**Calculated density, maximum zone-centre phonon frequency without LO shift and shear modulus for crystals that contain boron**

We calculated density, maximum zone-centre phonon frequency without LO shift and shear modulus for 11 crystals that contain boron. All values come from PET-OMAD-S calculations carried out in UPET.

| crystal | density (g/cm³) | max. phonon at Γ, no LO shift (cm⁻¹) | shear modulus (GPa) |
|---|---|---|---|
| BSi2As (I-42d) | 3.66 | 753.9 | 74.16 |
| BaBC7 (Amm2) | 3.32 | 1417.5 | 82.72 |
| InB5P6 (Cm) | 3.67 | 804.3 | 96.46 |
| B5As2P3 (R3m) | 3.98 | 775.4 | 119.80 |
| B3PN2 (Imm2) | 3.32 | 1006.8 | 214.10 |
| YNbB4 (Pmmm) | 6.07 | 815.5 | 183.49 |
| ScVB2 (Pmn2_1) | 4.59 | 758.2 | 148.90 |
| Ga3InB2P6 (P-4m2) | 4.17 | 637.7 | 54.28 |
| ScB3N4 (P-43m) | 3.57 | 1004.3 | 131.85 |
| BN (zinc blende) | 3.52 | 1025.4 | 337.36 |
| V2B (CdI2 type) | 5.62 | 651.2 | 55.39 |

Crystals with a higher maximum zone-centre phonon frequency without LO shift tend to have a lower density, though not in every case. A departure from this pattern is seen for YNbB4 and BSi2As. Their maximum zone-centre phonon frequencies without LO shift are 815.5 cm⁻¹ and 753.9 cm⁻¹, so YNbB4 has the higher maximum zone-centre phonon frequency without LO shift, but the densities are 6.07 g/cm³ and 3.66 g/cm³, so the density of YNbB4 is higher.